## Maximum shift of a host atom and outward shift of the neighbours computed for point defects in crystals that contain cadmium

The following table gives calculated values of maximum shift of a host atom and outward shift of the neighbours for 11 point defects in crystals that contain cadmium. All calculations used Stillinger-Weber and were run in LAMMPS.

| crystal | crystal structure | defect | max. shift of a host atom (Å) | mean outward shift of neighbours (Å) |
|---|---|---|---|---|
| Zn3Cd4SeS6 | R3m | Se-on-S antisite (site 1 of 6), cell of 42 atoms | 0.064 | 0.1 |
| ZnCd6S7 | R3 | S vacancy (site 3 of 3), cell of 27 atoms | 0.093 | 0.0 |
| CdTe | I-4m2 | Cd vacancy, +0.75% biaxial strain in the (001) plane, cell of 31 atoms | 0.018 | 0.0 |
| Cd3HgSeS3 | P3m1 | Hg vacancy, cell of 31 atoms | 0.014 | 0.0 |
| ZnCdSe2 | Pmc2_1 | Se vacancy (site 2 of 2), cell of 31 atoms | 0.073 | 0.0 |
| Cd3Hg3Se5S | P3m1 | S-on-Se antisite (site 1 of 5), cell of 36 atoms | 0.072 | -0.1 |
| Zn3Cd3TeS5 | P3m1 | Zn-on-Cd antisite (site 3 of 3), cell of 36 atoms | 0.120 | -0.1 |
| CdHg2Te2Se | P3m1 | Se-on-Te antisite (next to 1 Cd and 3 Hg), cell of 24 atoms | 0.121 | -0.1 |
| Zn4CdS5 | R3m | S vacancy (site 1 of 5), cell of 29 atoms | 0.310 | -0.3 |
| Zn6Cd2SeS7 | P3m1 | Cd vacancy (next to 3 S and 1 Se), cell of 47 atoms | 0.397 | -0.3 |
| Zn2CdHg3Te6 | P3m1 | Hg vacancy (site 1 of 3), cell of 35 atoms | 0.581 | -0.6 |

The outward shift of the neighbours and the maximum shift of a host atom tend to run in opposite directions: where the outward shift of the neighbours is larger, the maximum shift of a host atom is usually smaller. The trend does not hold for every pair. The Se-on-S antisite in Zn3Cd4SeS6 has the larger outward shift of the neighbours (0.1 Å against 0.0 Å), yet its maximum shift of a host atom is larger than that of the Hg vacancy in Cd3HgSeS3 (0.064 Å against 0.014 Å). At one end of the maximum shift of a host atom range stands the Hg vacancy in Zn2CdHg3Te6 with 0.581 Å. At the other end stands the Hg vacancy in Cd3HgSeS3 with 0.014 Å.